This table collects calculated mean nearest-neighbour distance, minimum direct gap, maximum zone-centre phonon frequency without LO shift and minimum optical phonon frequency for 10 crystals of three elements. The calculations used r2SCAN+D3(BJ)-ATM and were carried out in the unnamed code.

| crystal | mean nearest-neighbour distance (Å) | minimum direct gap (eV) | max. phonon at Γ, no LO shift (cm⁻¹) | min. optical phonon at Γ (cm⁻¹) |
|---|---|---|---|---|
| Cs2SiF6 (Fm-3m) | 2.025 | 8.2 | 721 | 69 |
| ScAlO3 (R3c) | 1.906 | 5.4 | 727 | 243 |
| K3TaO8 (I-42m) | 1.833 | 4.1 | 905 | 46 |
| SnSiO4 (F-43m) | 1.656 | 3.8 | 1113 | −120 |
| CaTiO3 (P4mm) | 1.979 | 3.3 | 660 | 135 |
| CdGeO3 (R-3) | 1.945 | 2.5 | 709 | 115 |
| WTeSe (P6_3mc) | 2.601 | 1.4 | 283 | 21 |
| B6Sb5P (P31m) | 2.126 | 1.3 | 696 | 103 |
| Au2BrF (I4_1md) | 2.170 | 1.1 | 399 | 48 |
| TaAsBr8 (P2/m) | 2.510 | 0.7 | 252 | −71 |

The largest and smallest values of maximum zone-centre phonon frequency without LO shift are found for SnSiO4 (1113 cm⁻¹) and TaAsBr8 (252 cm⁻¹) respectively. The maximum zone-centre phonon frequency without LO shift mostly decreases as the mean nearest-neighbour distance increases, with some exceptions. Compare Cs2SiF6 and CaTiO3: the mean nearest-neighbour distance is 2.025 Å for Cs2SiF6 and 1.979 Å for CaTiO3, so Cs2SiF6 has the larger mean nearest-neighbour distance. Its maximum zone-centre phonon frequency without LO shift is nevertheless higher, at 721 cm⁻¹ against 660 cm⁻¹. Splitting the table, the 5 crystals that contain oxygen give a mean maximum zone-centre phonon frequency without LO shift of 823 cm⁻¹ and the others a mean of 470 cm⁻¹.

In the phonon frequency table, a negative value stands for an imaginary frequency, which indicates that the structure is unstable as given.